**Electron affinity, ionisation energy and band gap across films that contain silicon**

Below are 13 films that contain silicon with their electron affinity, ionisation energy and band gap, all computed at the PBE0@PBE level using GPAW 26.7.0. All crystal structures used here come from an earlier relaxation with r2SCAN.

```json
[
  {"crystal": "ZrSiO4(110)", "crystal structure": "I4_1/amd", "film": "9.4 Å", "electron affinity (eV)": 2.38, "ionisation energy (eV)": 9.45, "band gap (eV)": 7.07},
  {"crystal": "Si2Sn(100)", "crystal structure": "I-4m2", "film": "8.2 Å, H-capped", "electron affinity (eV)": 3.04, "ionisation energy (eV)": 5.15, "band gap (eV)": 2.11},
  {"crystal": "Si3Sn(110)", "crystal structure": "C2/m", "film": "11.6 Å, H-capped", "electron affinity (eV)": 3.09, "ionisation energy (eV)": 5.42, "band gap (eV)": 2.34},
  {"crystal": "Al2Si2O7(001)", "crystal structure": "C2/c", "film": "13.2 Å", "electron affinity (eV)": 1.13, "ionisation energy (eV)": 8.32, "band gap (eV)": 7.19},
  {"crystal": "Si5Ge(100)", "crystal structure": "Imm2", "film": "3.9 Å, H-capped", "electron affinity (eV)": 2.27, "ionisation energy (eV)": 5.84, "band gap (eV)": 3.57},
  {"crystal": "SiGeO4(100)", "crystal structure": "P2_1", "film": "4.3 Å", "electron affinity (eV)": 3.09, "ionisation energy (eV)": 10.13, "band gap (eV)": 7.04},
  {"crystal": "LiSi2N3(110)", "crystal structure": "Cmc2_1", "film": "9.2 Å", "electron affinity (eV)": 1.03, "ionisation energy (eV)": 6.71, "band gap (eV)": 5.67},
  {"crystal": "SiGe(110)", "crystal structure": "zinc blende", "film": "7.8 Å, H-capped", "electron affinity (eV)": 2.73, "ionisation energy (eV)": 5.22, "band gap (eV)": 2.49},
  {"crystal": "SnSiO4(010)", "crystal structure": "P2_12_12", "film": "7.4 Å", "electron affinity (eV)": 4.53, "ionisation energy (eV)": 8.74, "band gap (eV)": 4.21},
  {"crystal": "SiO2(100)", "crystal structure": "C222_1", "film": "4.3 Å", "electron affinity (eV)": 1.90, "ionisation energy (eV)": 10.13, "band gap (eV)": 8.23},
  {"crystal": "SiC(110)", "crystal structure": "zinc blende", "film": "6.2 Å, H-capped", "electron affinity (eV)": 2.03, "ionisation energy (eV)": 6.13, "band gap (eV)": 4.10},
  {"crystal": "HfSiC2(11-20)", "crystal structure": "R3m", "film": "8.3 Å", "electron affinity (eV)": 2.41, "ionisation energy (eV)": 4.54, "band gap (eV)": 2.13},
  {"crystal": "SiGe5(010)", "crystal structure": "Imm2", "film": "6.1 Å, H-capped", "electron affinity (eV)": 2.64, "ionisation energy (eV)": 5.34, "band gap (eV)": 2.70}
]
```

Crystals with a higher ionisation energy tend to have a larger band gap as well. Compare SiGeO4(100) and Al2Si2O7(001): SiGeO4(100) has the higher ionisation energy, 10.13 eV against 8.32 eV, yet its band gap of 7.04 eV is smaller than the 7.19 eV found for Al2Si2O7(001). Mean ionisation energy: 9.35 eV for the 5 crystals that contain oxygen, 5.54 eV for the others.